The table below gives density of states near the Fermi level, volume per atom and formation energy for 6 crystals of space group Immm, calculated with PBEsol using VASP 6.6.1.

```
crystal   DOS within 0.2 eV of the Fermi level (states/eV per atom)  volume per atom (Å³)  formation energy (eV/atom)
Fe2MoB4                                                         0.5                 8.104                       -0.47
ZrTi4N5                                                         0.4                 9.857                       -1.91
Co2Ni5                                                          1.3                10.364                        0.00
Ta2Nb3C5                                                        0.3                10.986                       -0.66
NiRu3                                                           1.1                12.801                        0.34
Co2IrSi6                                                        0.3                13.357                       -0.57
```

Across the table, a higher formation energy tends to go with a higher density of states near the Fermi level. Co2IrSi6 and ZrTi4N5 are an example where the tendency fails: the formation energy of Co2IrSi6 is higher (-0.57 eV/atom against -1.91 eV/atom), and still its density of states near the Fermi level, 0.3 states/eV per atom, is lower than the 0.4 states/eV per atom found for ZrTi4N5.